Table of bulk modulus, maximum zone-centre phonon frequency without LO shift and density for crystals of space group P3m1 that contain arsenic

Below are calculated values of bulk modulus, maximum zone-centre phonon frequency without LO shift and density for 10 crystals of space group P3m1 that contain arsenic. The calculations used PBE in VASP 6.6.1.

| crystal | bulk modulus (GPa) | max. phonon at Γ, no LO shift (cm⁻¹) | density (g/cm³) |
|---|---|---|---|
| InBAsN | 109.05 | 886.99 | 5.82 |
| Al2Ga4As3P3 | 70.52 | 427.44 | 4.05 |
| Ga3AsP2 | 70.50 | 354.17 | 4.40 |
| AlGa5As2P4 | 65.44 | 442.50 | 4.07 |
| Ga5InAs3P3 | 65.27 | 359.97 | 4.66 |
| Al2SbAs | 56.10 | 344.57 | 3.88 |
| In4As3P | 50.58 | 294.44 | 5.15 |
| Al2InSb2As | 47.79 | 314.35 | 4.51 |
| K2Sn2SbAs | 22.48 | 191.27 | 4.01 |
| Cd2AsBr | 18.87 | 196.15 | 4.74 |

Knowing the maximum zone-centre phonon frequency without LO shift of a crystal in this table says little about its density. The mean density is 5.04 g/cm³ for the 4 crystals that contain indium. It is 4.19 g/cm³ for the remaining ones. Of all entries, InBAsN shows the highest density (5.82 g/cm³). The lowest density belongs to Al2SbAs (3.88 g/cm³).